For 8 cadmium-doped crystals that contain gold, I calculated substitution energy and change in volume per atom with PET-OMAD-S in UPET, and the table collects them.

| crystal | crystal structure | defect | substitution energy (eV) | change in volume (%) |
|---|---|---|---|---|
| ZrAu2 | I4/mmm | Cd-doped, cell of 27 atoms | 1.136 | 0.67 |
| CuAu5Sn6 | C2/m | Cd-doped, cell of 36 atoms | 0.623 | 0.78 |
| La2Al6AgAu | P4mm | Cd-doped, cell of 30 atoms | 0.354 | 0.98 |
| LuInAu2 | Heusler | Cd-doped, cell of 32 atoms | 0.151 | -0.23 |
| CuAu | P4/mmm | Cd-doped, cell of 32 atoms | 0.067 | 0.48 |
| Mg3Au | P6_3/mmc | Cd-doped, −0.8% biaxial strain in the (0001) plane, cell of 32 atoms | 0.006 | -0.10 |
| InAuTe2 | P3m1 | Cd-doped, cell of 36 atoms | -0.317 | -0.55 |
| Au5Sb | R32 | Cd-doped, cell of 24 atoms | -0.784 | -1.22 |

By and large, the change in volume per atom is larger for crystals whose substitution energy is higher. Cd-doped ZrAu2 goes against this: its substitution energy is higher than that of Cd-doped La2Al6AgAu (1.136 eV against 0.354 eV), yet its change in volume per atom is smaller, 0.67 % against 0.98 %. The largest change in volume per atom in the table belongs to Cd-doped La2Al6AgAu at 0.98 %, and the smallest to Cd-doped Au5Sb at -1.22 %.